# A look at the maximum atomic spin moment and maximum gap near the Fermi level of point defects in crystals that contain germanium

What follows is a table of maximum atomic spin moment and maximum gap near the Fermi level for 9 point defects in crystals that contain germanium, all of it calculated with PBE in Quantum ESPRESSO.

| crystal | crystal structure | defect | max. spin moment of an atom (μB) | max. gap near the Fermi level (eV) |
|---|---|---|---|---|
| CrGeTe3 | – | 16.7% V, sheet | 3.07 | 0.26 |
| Ge5SnN8 | R-3m | 10% Ga | 0.10 | 1.06 |
| Si3Ge3N8 | P-6 | 6.25% C | 0.39 | 1.24 |
| SiGe5N8 | Pm | Ge vacancy (site 1 of 5), cell of 27 atoms | 0.68 | 1.39 |
| Si5GeN8 | Pm | 12.5% O | 0.20 | 1.57 |
| Mg2GeSnO6 | R3 | B-doped, cell of 40 atoms | 0.17 | 1.86 |
| Mg4SiGeO8 | P3m1 | 12.5% Ag | 0.45 | 2.20 |
| SiGeO4 | C2 | N-doped, cell of 36 atoms | 0.62 | 2.39 |
| Si2GeN4 | Pm | Ge vacancy (site 1 of 2), cell of 27 atoms | 0.67 | 2.61 |

The maximum gaps near the Fermi level range from 0.26 eV for CrGeTe3 with 16.7% V up to 2.61 eV for the Ge vacancy in Si2GeN4. Here the maximum gap near the Fermi level and the maximum atomic spin moment appear to go their own ways. If I separate the 6 crystals that contain silicon from the others, their mean maximum gap near the Fermi level comes to 1.90 eV, compared with 1.06 eV.